The table lists the band gap, density and lattice parameter a of 9 crystals of space group P312, calculated with PBE in CP2K. Unlike the other columns, the mean atomic mass comes directly from the formula.

| crystal | band gap (eV) | density (g/cm³) | a (Å) | mean atomic mass (u) |
|---|---|---|---|---|
| LaHfTaO6 | 4.46 | 7.602 | 5.3902 | 66 |
| LaZrTaO6 | 4.30 | 6.396 | 5.4307 | 56 |
| LaTiTaO6 | 3.44 | 6.224 | 5.2362 | 52 |
| LiNiClO6 | 1.02 | 3.592 | 4.7032 | 22 |
| PbBiSbO6 | 0.60 | 7.158 | 5.6137 | 70 |
| BaGaCuF6 | 0.42 | 4.262 | 5.6389 | 43 |
| TaNbAl10 | 0.00 | 4.611 | 5.0053 | 45 |
| NbAl10Mo | 0.00 | 4.001 | 4.9526 | 38 |
| TiNbAl10 | 0.00 | 3.485 | 4.9915 | 34 |

In the series LaTiTaO6 3.44 eV, LaZrTaO6 4.30 eV, LaHfTaO6 4.46 eV, only one element changes, going down a group, and the band gap rises at each step. On the whole, the density is higher where the band gap is larger. Compare LiNiClO6 with TaNbAl10: the band gap is 1.02 eV and 0.00 eV respectively, so LiNiClO6 has the larger band gap, yet its density is lower (3.592 g/cm³ against 4.611 g/cm³). For the 3 crystals that contain lanthanum, the mean band gap is 4.07 eV. The remaining crystals give 0.34 eV. Bear in mind that PBE usually overestimates volumes slightly, and the densities are correspondingly a little low.